Crystals of space group C2: volume per atom, density and formation energy

The volume per atom, density and formation energy listed here for 9 crystals of space group C2 are calculated values (MACE-MPA-0, MACE 0.3.16). The mean atomic mass is taken from the formula, not computed.

\begin{tabular}{lrrrr}
\hline
crystal & volume per atom (Å³) & density (g/cm³) & mean atomic mass (u) & formation energy (eV/atom) \\
\hline
Ti2Ta3NbC6 & 10.882 & 10.218 & 67 & -0.760 \\
Si2Ge3SnN8 & 11.718 & 5.110 & 36 & -0.303 \\
GePb2O6 & 13.809 & 7.790 & 65 & -1.177 \\
Ta2WSi4Ge2 & 14.562 & 10.178 & 89 & -0.299 \\
ZrTaSi2Ge2 & 16.190 & 8.096 & 79 & -0.402 \\
GeSnO4 & 20.138 & 3.509 & 43 & -1.629 \\
AlAgAs2P2 & 21.607 & 4.440 & 58 & -0.029 \\
ZnAl2P2I2 & 29.602 & 3.487 & 62 & -0.384 \\
Al2Ga3Sb5 & 29.828 & 4.854 & 87 & -0.169 \\
\hline
\end{tabular}

Crystals with a higher density tend to have a smaller volume per atom. Not every pair fits. Although the density of Ta2WSi4Ge2 is higher than that of Si2Ge3SnN8 (10.178 g/cm³, 5.110 g/cm³), its volume per atom, 14.562 Å³, is larger than the 11.718 Å³ of Si2Ge3SnN8. Ta2WSi4Ge2 has the larger volume per atom but is still the denser of the two, because its mean atomic mass is higher: 89 u against 36 u for Si2Ge3SnN8. Compared with GeSnO4, Al2Ga3Sb5 too combines a higher density (4.854 g/cm³ against 3.509 g/cm³) with a larger volume per atom (29.828 Å³ against 20.138 Å³). Density is mean atomic mass divided by volume per atom. For Al2Ga3Sb5 the larger volume is outweighed by heavier atoms, 87 u compared with 43 u for GeSnO4, so Al2Ga3Sb5 is denser. Averaged over the 3 crystals that contain aluminium, the volume per atom is 27.012 Å³, against 14.550 Å³ for the rest. GeSnO4 and ZnAl2P2I2 have nearly the same density (3.509 g/cm³ and 3.487 g/cm³) but clearly different volumes per atom (20.138 Å³ and 29.602 Å³).